Point defects in crystals that contain phosphorus: distance to the site's neighbours and change in volume per atom

This table contains the distance to the site's neighbours and change in volume per atom of 8 point defects in crystals that contain phosphorus. All values were obtained from calculations with GFN1-xTB in tblite 0.8.0.

```
crystal    crystal structure                      defect  mean distance to neighbours (Å)  change in volume (%)
In5As4P                  R3m  Sb-doped, cell of 30 atoms                             2.79                 0.851
GaAlP2                    Cm                    16.7% Sn                             2.65                 5.062
Al4GaP5                  I-4                      20% Se                             2.54                 6.833
AlInP2                 P-4m2  Mg-doped, cell of 32 atoms                             2.52                 0.877
Ga2InAs2P               P3m1                    5.56% Si                             2.31                 0.061
Al2GaBP4                  Pm  As-doped, cell of 32 atoms                             2.08                 0.133
B7P3N4                   R3m                     8.33% C                             1.66                −0.095
B3PN2                   P3m1   C-doped, cell of 24 atoms                             1.64                −0.458
```

Among these crystals, the distance to the site's neighbours is largest for Sb-doped In5As4P (2.79 Å) and smallest for C-doped B3PN2 (1.64 Å). The change in volume per atom and the distance to the site's neighbours tend to increase together: crystals with a larger change in volume per atom mostly show a larger distance to the site's neighbours. The tendency does not hold for Al4GaP5 with 20% Se and Sb-doped In5As4P. The change in volume per atom is 6.833 % for Al4GaP5 with 20% Se and 0.851 % for Sb-doped In5As4P, but the distance to the site's neighbours of Al4GaP5 with 20% Se, 2.54 Å, is smaller than the 2.79 Å of Sb-doped In5As4P. The mean distance to the site's neighbours is 1.79 Å for the 3 crystals that contain boron and 2.56 Å for those that do not.